Below are 8 crystals of space group P2/m with their minimum optical phonon frequency and Young's modulus. The values were calculated with PBE+D3(BJ), using the unnamed plane-wave code. Unlike the other columns, the mean atomic mass follows directly from the formula.

| crystal | mean atomic mass (u) | min. optical phonon at Γ (cm⁻¹) | Young's modulus (GPa) |
|---|---|---|---|
| PtSnS4 | 73.7 | 101 | 74 |
| HfTiSe2S2 | 74.7 | 62 | 69 |
| ZrHfTe2Se2 | 113.8 | 61 | 57 |
| TaSnSe4 | 102.6 | 29 | 56 |
| TiSnSe4 | 80.4 | 49 | 46 |
| ZrSnSe4 | 87.6 | 34 | 44 |
| TiSnTe4 | 112.8 | 45 | 41 |
| GaCuCl4 | 45.8 | -35 | 16 |

- PtSnS4 has the highest Young's modulus in the table (74 GPa). The lowest Young's modulus belongs to GaCuCl4 (16 GPa).
- In most cases, the crystal with the higher Young's modulus also has the higher minimum optical phonon frequency.
- Compare TaSnSe4 with TiSnTe4: Young's modulus 56 GPa against 41 GPa, minimum optical phonon frequency 29 cm⁻¹ against 45 cm⁻¹. The Young's modulus of TaSnSe4 is higher, and still its minimum optical phonon frequency is lower.

The phonon table lists imaginary frequencies as negative values. Any such value shows that the structure is not stable in this form.